**Crystals that contain tellurium: densities of states near the Fermi level**

Calculated values of densities of states near the Fermi level are tabulated for 18 crystals that contain tellurium. The method is PBE and the program FLEUR. The mean atomic mass is not a calculated result. It follows from the formula.

| crystal | structure | mean atomic mass (u) | DOS within 0.2 eV of the Fermi level (states/eV per atom) |
|---|---|---|---|
| BiTe | R-3m | 168 | 0.677 |
| LuTe | NiAs type | 151 | 0.828 |
| PtTe2 | CdI2 type | 150 | 0.418 |
| Hg3TeSeS | Imm2 | 140 | 0.473 |
| Hg2Sn2Te3Se | P4/mmm | 138 | 0.404 |
| HgPb2TeS2 | I4mm | 134 | 0.326 |
| PdTe | NiAs type | 117 | 0.496 |
| MnCdTe2 | P-3m1 | 106 | 0.305 |
| Cd4Te2SeS | P4/mmm | 102 | 0.268 |
| CuGe3Te4 | Cmmm | 99 | 0.436 |
| Cd2TeS | P4/mmm | 96 | 0.223 |
| GaCuBTe4 | I-4 | 93 | 0.392 |
| Ni2Pd2Te2SeS | P3m1 | 87 | 0.584 |
| AlCuTe2 | R-3m | 86 | 0.474 |
| NaSc2CuTe4 | P4/mmm | 86 | 0.282 |
| Cu2Te | antifluorite | 85 | 0.051 |
| Co2TeO | C2/m | 65 | 0.971 |
| Li2VTe2 | P-4m2 | 64 | 0.493 |

No clear link between the density of states near the Fermi level and the mean atomic mass can be seen here.